Listed below are the ionisation energy, band gap and electron affinity of 8 films with (110) faces. All values were calculated with optB88-vdW in SIESTA. Before the calculations, each structure was relaxed with PBEsol.

```
crystal	crystal structure	film	ionisation energy (eV)	band gap (eV)	electron affinity (eV)
Sc3Al2N5(110)	I4/mmm	6.5 Å	3.67	1.1	2.60
ZnSnSb2(110)	I-42d	4.4 Å	4.83	0.5	4.30
Ca2Ti2MnO8(110)	C2/m	15.6 Å	5.46	1.7	3.72
InN(110)	zinc blende	3.5 Å	5.57	1.3	4.30
MgCdTe2(110)	I-42d	9.1 Å	5.74	2.2	3.58
Ta2O5(110)	Cmmm	3.7 Å	6.70	2.7	3.96
TaGaO4(110)	I4_1/amd	6.8 Å	7.74	3.1	4.64
SiO2(110)	–	9 Å, O at the surface	7.96	3.6	4.40
```

The ionisation energy is highest for SiO2(110) (7.96 eV) and lowest for Sc3Al2N5(110) (3.67 eV). Crystals with a larger band gap tend to have a higher ionisation energy. One exception is Sc3Al2N5(110), whose band gap (1.1 eV) is larger than that of ZnSnSb2(110) (0.5 eV) while its ionisation energy (3.67 eV) is lower than that of ZnSnSb2(110) (4.83 eV). Averaged over the 4 crystals that contain oxygen, the ionisation energy is 6.96 eV. The remaining crystals average 4.95 eV.